**Lattice parameter c, c-axis lattice thermal conductivity at 300 K and volume per atom across crystals of space group P-31m that contain oxygen**

For 8 crystals of space group P-31m that contain oxygen, we calculated the lattice parameter c, c-axis lattice thermal conductivity at 300 K and volume per atom with PET-OMat-S in UPET, and the results are gathered in the table below. The mean atomic mass follows from the formula and does not depend on the calculations.

```
crystal  mean atomic mass (u)   c (Å)  c-axis lattice thermal conductivity at 300 K (W/(m K))  volume per atom (Å³)
CdP2O6                     30  5.0080                                                     5.3                  10.1
CaAs2O6                    32  5.1501                                                     5.5                  12.0
SrBi2O6                    67  5.4464                                                     2.9                  16.8
CdAs2O6                    40  4.9784                                                     4.3                  11.6
SrSb2O6                    47  5.4634                                                     3.7                  15.1
PbSb2O6                    61  5.4833                                                     2.1                  15.3
CdSb2O6                    50  4.9291                                                     3.8                  13.5
HgAs2O6                    50  5.1069                                                     2.8                  12.1
```

Crystals with a higher mean atomic mass mostly have a lower c-axis lattice thermal conductivity at 300 K, although this is a tendency rather than a strict rule. Not every pair follows this. Although CaAs2O6 has a higher mean atomic mass than CdP2O6 (32 u against 30 u), its c-axis lattice thermal conductivity at 300 K is higher (5.5 W/(m K) against 5.3 W/(m K)). The 3 crystals that contain cadmium have a mean c-axis lattice thermal conductivity at 300 K of 4.5 W/(m K), while the others have a mean of 3.4 W/(m K).